Below, 9 crystals of space group P-3m1 are listed together with their density of states near the Fermi level and basal-plane product of resistivity and mean free path, which were obtained from r2SCAN calculations in the unnamed plane-wave code. The crystal structures had been relaxed with PBEsol before these calculations were made.

| crystal | DOS within 0.2 eV of the Fermi level (states/eV per atom) | basal-plane product of resistivity and mean free path (×10⁻¹⁶ Ω m²) |
|---|---|---|
| CaCu2Sb2 | 0.34 | 18.3 |
| CaSn2Sb2 | 0.54 | 18.1 |
| AgAuPd2Sn2 | 0.26 | 12.4 |
| TiAl2Ru3 | 0.55 | 10.4 |
| InAuPd2Sn2 | 0.36 | 9.7 |
| TiTa2Ru3 | 1.02 | 8.4 |
| CuIr | 0.81 | 6.3 |
| IrMo | 0.72 | 6.0 |
| IrRu | 0.81 | 4.9 |

For CaCu2Sb2 a basal-plane product of resistivity and mean free path of 18.3 ×10⁻¹⁶ Ω m² was obtained, the largest in the set, and for IrRu one of 4.9 ×10⁻¹⁶ Ω m², the smallest. Where the basal-plane product of resistivity and mean free path is larger, the density of states near the Fermi level is mostly lower.

An exception is found in TiTa2Ru3 and IrMo: the basal-plane product of resistivity and mean free path of TiTa2Ru3 is larger (8.4 ×10⁻¹⁶ Ω m² against 6.0 ×10⁻¹⁶ Ω m²), yet its density of states near the Fermi level is higher (1.02 states/eV per atom against 0.72 states/eV per atom). The 3 crystals that contain iridium have a mean basal-plane product of resistivity and mean free path of 5.7 ×10⁻¹⁶ Ω m². For the others, the mean is 12.9 ×10⁻¹⁶ Ω m².